### Calculated mean nearest-neighbour distance and bulk modulus of crystals that contain tin

We used the unnamed code with PBEsol to calculate the mean nearest-neighbour distance and bulk modulus of 11 crystals that contain tin. The table shows the values. The mean atomic mass needs no calculation. It follows from the formula.

```
crystal        structure  mean nearest-neighbour distance (Å)  mean atomic mass (u)  bulk modulus (GPa)
LiPd2Sn          Heusler                                2.708                  84.6               125.4
Ag4Au4Sn            Imm2                                2.872                 148.7               130.7
ScAuSn      half-Heusler                                2.780                 120.2               101.7
Si2GeSn           P4/mmm                                2.688                  61.9                81.2
Si2GeSn3N8            Pm                                1.835                  42.6               148.5
GaAg9Sn2           P-3m1                                2.880                 106.5               101.5
Si9Ge2Sn            P31m                                2.384                  43.1                83.5
MoSiSn            P3_212                                2.716                  80.9               169.8
Au8Sn             I4/mmm                                2.894                 188.3               152.8
Co2SnPb3            Fmm2                                2.768                 143.0                94.8
SiSn         zinc blende                                2.597                  73.4                61.4
```

The mean atomic mass and the mean nearest-neighbour distance tend to rise together. For Co2SnPb3 and GaAg9Sn2 the order is not as expected. Co2SnPb3 has a higher mean atomic mass (143.0 u against 106.5 u) and a smaller mean nearest-neighbour distance (2.768 Å against 2.880 Å).